We calculated the mean nearest-neighbour distances of 14 crystals of space group P31m that contain sulfur with PET-OMat-S as implemented in UPET, and the table that follows reports the values obtained. The mean atomic mass in the table is not a result of the calculations but follows directly from the chemical formula.

| crystal | mean atomic mass (u) | mean nearest-neighbour distance (Å) |
|---|---|---|
| MgZn5S6 | 45.3 | 2.3653 |
| Ca2Mg2CdCuS6 | 41.4 | 2.4807 |
| Zn3SeS2 | 56.5 | 2.3772 |
| Zn6Se5S | 68.3 | 2.4341 |
| Cd5HgSeS5 | 83.5 | 2.5827 |
| Cd6Te3Se2S | 103.9 | 2.6872 |
| Zn3Hg3TeSe3S2 | 102.2 | 2.5030 |
| Mg5ZnS6 | 31.6 | 2.4221 |
| Mg3SeS2 | 36.0 | 2.4835 |
| CdHg5S6 | 109.0 | 2.5875 |
| Mg3Zn3TeSe3S2 | 58.1 | 2.4638 |
| Zn3Si2GeC3S3 | 38.1 | 2.0592 |
| Cd3SeS2 | 80.1 | 2.5879 |
| Pb3SeS2 | 127.4 | 2.9106 |

On the whole, the mean nearest-neighbour distance is larger where the mean atomic mass is higher, even if not every pair of crystals follows this pattern. One pair that departs from this trend is Zn3SeS2 and Mg3SeS2. Although the mean atomic mass of Zn3SeS2 is higher (56.5 u compared with 36.0 u), its mean nearest-neighbour distance of 2.3772 Å is smaller than the 2.4835 Å found for Mg3SeS2. Of all the crystals listed, Pb3SeS2 shows the largest mean nearest-neighbour distance (2.9106 Å) and Zn3Si2GeC3S3 the smallest (2.0592 Å).